### Exercise: electron affinity and ionisation energy across films with (11-20) faces that contain carbon

Using Quantum ESPRESSO 7.5 with LDA, electron affinity and ionisation energy were computed for 7 films with (11-20) faces that contain carbon, and these values make up the table below. The crystal structures used here had previously been relaxed with PBEsol.

| crystal | crystal structure | film | electron affinity (eV) | ionisation energy (eV) |
|---|---|---|---|---|
| TiSiC2(11-20) | P6_3mc | 8.1 Å | 3.988 | 4.6 |
| Si3C(11-20) | P3m1 | 6.7 Å | 4.741 | 4.9 |
| GeSiC2(11-20) | R3m | 9.5 Å, H-capped | 2.863 | 4.9 |
| SiC(11-20) | wurtzite | 12.3 Å, H-capped | 2.645 | 5.2 |
| Rb3Sr3Se2C3O7F3(11-20) | – | 8 Å, Se at the surface | 2.656 | 5.2 |
| Rb3Sr3C3S2O7F3(11-20) | – | 8 Å, S at the surface | 2.524 | 5.4 |
| RbSrCO3F(11-20) | – | 8 Å, O at the surface | 2.105 | 5.6 |

If the rows are compared pairwise, the one with the larger electron affinity usually has the lower ionisation energy. Against the tendency, Si3C(11-20) combines a larger electron affinity than TiSiC2(11-20) (4.741 eV against 3.988 eV) with an ionisation energy that is higher (4.9 eV against 4.6 eV). Splitting the table helps. For the 3 crystals that contain oxygen, the mean ionisation energy is 5.4 eV, and for the remaining ones it is 4.9 eV.